Films with (001) faces: work function, density of states near the Fermi level and surface energy

Below are PBE results for 11 films with (001) faces. The calculations were run in PySCF and give the work function, density of states near the Fermi level and surface energy of each crystal.

```
crystal,crystal structure,film,work function (eV),DOS within 0.2 eV of the Fermi level (states/eV per atom),surface energy (J/m²)
Pd(001),fcc,3.9 Å,4.784,2.1,1.6
TaNb2(001),Fmmm,14.0 Å,4.752,1.3,2.1
Ta(001),bcc,6.6 Å,3.846,1.3,2.8
Tc(001),fcc,15.5 Å,4.488,1.1,2.9
W(001),bcc,11.2 Å,4.005,0.9,4.1
WGe2(001),I4/mmm,16.6 Å,4.334,0.6,1.5
Sn(001),I4_1/amd,12.9 Å,4.311,0.5,0.3
CaSi(001),Cmcm,7.8 Å,3.409,0.5,0.8
AlAs(001),rock salt,10.6 Å,4.939,0.4,0.3
AgAs2(001),Pnnm,6.8 Å,4.108,0.3,0.6
Ag(001),fcc,10.4 Å,4.255,0.3,0.8
```

Sorting by density of states near the Fermi level roughly sorts the crystals by surface energy as well. Where the density of states near the Fermi level is higher, the surface energy is usually higher. Compare Pd(001) with W(001). The density of states near the Fermi level is 2.1 states/eV per atom for Pd(001) and 0.9 states/eV per atom for W(001). The surface energy, however, is 1.6 J/m² for Pd(001) and 4.1 J/m² for W(001), so that of Pd(001) is lower.